**Calculated formation energy, mean nearest-neighbour distance and band gap of crystals of space group Cm**

Here we collect the formation energy, mean nearest-neighbour distance and band gap of 10 crystals of space group Cm. The values come from calculations with r2SCAN, run in the unnamed code.

| crystal | formation energy (eV/atom) | mean nearest-neighbour distance (Å) | band gap (eV) |
|---|---|---|---|
| Cd3TeSeS | -0.6972 | 2.629 | 0.99 |
| Mg4BeCdTe6 | -0.8570 | 2.658 | 2.80 |
| GeC | 0.7172 | 1.807 | 0.00 |
| YScAsTe | -1.6385 | 2.819 | 0.00 |
| Cu2GeS3 | -0.3393 | 2.240 | 0.00 |
| HfTiPb2N4 | -0.8059 | 2.041 | 2.34 |
| Zn3CdSe4 | -0.8051 | 2.478 | 1.55 |
| Mg2Zr3TiO10 | -3.4305 | 1.983 | 3.77 |
| HfNb | 0.0712 | 2.851 | 0.00 |
| AlGa3Te2S4 | -0.7983 | 2.346 | 2.43 |

There is no clear trend between the band gap and the mean nearest-neighbour distance among these crystals.